Results for crystals that contain zirconium: band gap and effective electron mass

Using VASP with TPSS, we computed the band gap and effective electron mass of 7 crystals that contain zirconium. The table gives the values. The structures used here had been relaxed beforehand with PBE. The mean atomic mass needed no calculation beyond the formula.

```
crystal,band gap (eV),mean atomic mass (u),electron mass (mₑ)
Ba3ZrSnPbO9 (Amm2),0.91,65,0.25
ZrHf2GeO8 (Amm2),2.60,54,0.70
Sr2ZrSnO6 (P4/mbm),2.83,48,0.37
ZrHf2SnO8 (Amm2),3.06,58,0.60
Sc2ZrHfO7 (Cmc2_1),3.12,43,2.40
ZrHf2SiO8 (Amm2),3.71,50,1.03
ZrHf3O8 (P-4m2),4.45,63,1.02
```

The effective electron mass ranged from 0.25 mₑ for Ba3ZrSnPbO9 to 2.40 mₑ for Sc2ZrHfO7. In most cases, the crystals with the larger band gap also showed the larger effective electron mass.

Comparing ZrHf3O8 with Sc2ZrHfO7 gave an exception. ZrHf3O8 had a larger band gap, 4.45 eV against 3.12 eV, and still an effective electron mass that was smaller, 1.02 mₑ against 2.40 mₑ. The effective electron mass fell steadily along ZrHf2SiO8 1.03 mₑ, ZrHf2GeO8 0.70 mₑ, ZrHf2SnO8 0.60 mₑ, a series in which one element was replaced by the next one down its group.